Mean nearest-neighbour distance and formation energy of crystals that contain niobium

For 10 crystals that contain niobium, the table reports mean nearest-neighbour distance and formation energy as obtained from calculations with r2SCAN. These calculations were carried out in GPAW. The mean atomic mass is included for reference. It is obtained from the formula rather than computed.

```json
[
  {"crystal": "TaNbP2 (C2)", "mean atomic mass (u)": 84.0, "mean nearest-neighbour distance (Å)": 2.534, "formation energy (eV/atom)": -1.0734},
  {"crystal": "Nb2PC (P6_3/mmc)", "mean atomic mass (u)": 57.2, "mean nearest-neighbour distance (Å)": 2.314, "formation energy (eV/atom)": -0.9284},
  {"crystal": "TiNbCo4 (R-3m)", "mean atomic mass (u)": 62.8, "mean nearest-neighbour distance (Å)": 2.447, "formation energy (eV/atom)": -0.0766},
  {"crystal": "TaNbN2 (Imm2)", "mean atomic mass (u)": 75.5, "mean nearest-neighbour distance (Å)": 2.225, "formation energy (eV/atom)": -1.3364},
  {"crystal": "KNbO3 (cubic perovskite)", "mean atomic mass (u)": 36.0, "mean nearest-neighbour distance (Å)": 2.159, "formation energy (eV/atom)": -2.7884},
  {"crystal": "Nb3Co (Pm-3n)", "mean atomic mass (u)": 84.4, "mean nearest-neighbour distance (Å)": 2.602, "formation energy (eV/atom)": -0.0148},
  {"crystal": "NbMo3 (P4/mmm)", "mean atomic mass (u)": 95.2, "mean nearest-neighbour distance (Å)": 2.759, "formation energy (eV/atom)": -0.0911},
  {"crystal": "Ta4NbMoC6 (Cm)", "mean atomic mass (u)": 82.1, "mean nearest-neighbour distance (Å)": 2.193, "formation energy (eV/atom)": -0.5989},
  {"crystal": "NbHg (Pmma)", "mean atomic mass (u)": 146.7, "mean nearest-neighbour distance (Å)": 2.897, "formation energy (eV/atom)": 0.2154},
  {"crystal": "Ta2NbP3 (P3m1)", "mean atomic mass (u)": 91.3, "mean nearest-neighbour distance (Å)": 2.405, "formation energy (eV/atom)": -0.2107}
]
```

At 2.897 Å, the mean nearest-neighbour distance of NbHg is the largest in the set. At 2.159 Å, that of KNbO3 is the smallest. Where the mean atomic mass is higher, the mean nearest-neighbour distance is usually larger as well. The trend does not hold for Ta4NbMoC6 relative to Nb2PC. The mean atomic mass is higher for Ta4NbMoC6 (82.1 u) than for Nb2PC (57.2 u). The mean nearest-neighbour distance of Ta4NbMoC6 (2.193 Å) is nonetheless smaller than that of Nb2PC (2.314 Å).